We use VASP with HSE06 to calculate the electron affinity, minimum direct gap and ionisation energy of 8 sheets that contain tellurium. The table shows the results. We first relax all structures with r2SCAN+D3(BJ) and then carry out the calculations on them.

```
crystal                       form  electron affinity (eV)  minimum direct gap (eV)  ionisation energy (eV)
Bi2Te3                    3 layers                     4.4                    0.932                   5.362
InTe          parallel, Te over Te                     3.7                    1.886                   5.589
ThTe2I2               single layer                     3.7                    2.267                   5.986
Bi4Sb2Te9                 2 layers                     4.4                    0.892                   5.228
Sb2TeSe2   turned 180°, Se over Te                     4.6                    0.954                   5.531
Sb2Te3                    2 layers                     4.3                    0.724                   5.001
MoTeSe                    3 layers                     3.8                    1.588                   5.235
ThTe3                     2 layers                     4.7                    1.359                   5.923
```

Crystals with a larger minimum direct gap tend to have a higher ionisation energy as well. Compared with Sb2TeSe2, MoTeSe goes against the trend. It has a larger minimum direct gap, 1.588 eV instead of 0.954 eV, and still its ionisation energy of 5.235 eV is lower than the 5.531 eV of Sb2TeSe2.